Manganese-doped crystals, computed substitution energy and density of states near the Fermi level

For 11 manganese-doped crystals, the substitution energy and density of states near the Fermi level were calculated with r2SCAN using GPAW 26.7.0. The results are collected in the following table.

| crystal | crystal structure | defect | substitution energy (eV) | DOS within 0.4 eV of the Fermi level (states/eV per atom) |
|---|---|---|---|---|
| HfV2 | cubic Laves | Mn-doped, cell of 24 atoms | 0.808 | 1.83 |
| PdSe2 | Pa-3 | Mn-doped, cell of 24 atoms | 0.123 | 0.57 |
| Ti3WSi4 | Pmm2 | Mn-doped, cell of 32 atoms | 1.000 | 0.51 |
| TiCrP | P-62m | Mn-doped, cell of 27 atoms | -0.269 | 0.50 |
| MoB | Cmcm | Mn-doped, cell of 28 atoms | 0.354 | 0.41 |
| NbSnS2 | P6_3/mmc | Mn-doped, cell of 32 atoms | -0.014 | 0.33 |
| Al2Cu | P-3m1 | Mn-doped, cell of 27 atoms | 0.100 | 0.30 |
| NbW2Mo2C5 | P3m1 | Mn-doped, cell of 40 atoms | 1.375 | 0.28 |
| TaSiAs | P4/nmm | Mn-doped, cell of 24 atoms | 1.698 | 0.23 |
| NiSi2 | fluorite | Mn-doped, cell of 24 atoms | -0.434 | 0.22 |
| RuReB4 | P-6m2 | Mn-doped, cell of 24 atoms | 0.269 | 0.20 |

Of the crystals in the table, Mn-doped TaSiAs has the highest substitution energy (1.698 eV) and Mn-doped NiSi2 the lowest (-0.434 eV). For these crystals, knowing the density of states near the Fermi level gives little indication of the substitution energy.

All defects are taken as neutral. Their energies are given for exchange of atoms with the pure elements.